Listed are 7 point defects in crystals that contain aluminium with their maximum shift of a host atom and defect formation energy, each calculated with r2SCAN in VASP.

```
crystal,crystal structure,defect,max. shift of a host atom (Å),defect formation energy (eV)
Al2GaIn2P5,R3m,"P vacancy (site 1 of 5), cell of 29 atoms",0.488,2.8
InAlN2,P3m1,"Al-on-In antisite, cell of 36 atoms",0.230,-3.4
Al2GaN3,P-3m1,"Al-on-N antisite (next to 6 Al), cell of 24 atoms",0.178,15.6
Al2Ni,CdI2 type,"H interstitial, cell of 28 atoms",0.061,0.3
AlIn4As4P,Cm,"Al-on-In antisite (site 2 of 4), cell of 30 atoms",0.148,-0.4
AlGaSbAs,P3m1,"Ga vacancy, cell of 35 atoms",0.435,3.1
Y2ScAlN4,R3m,"N vacancy (next to 6 Y), cell of 31 atoms",0.061,4.4
```

For the 3 crystals that contain gallium, the maximum shift of a host atom averages 0.367 Å. The remaining crystals average 0.125 Å. No evident pattern links the defect formation energy to the maximum shift of a host atom among these crystals.

Each defect is neutral, and its energy refers to exchange of atoms with the pure elements.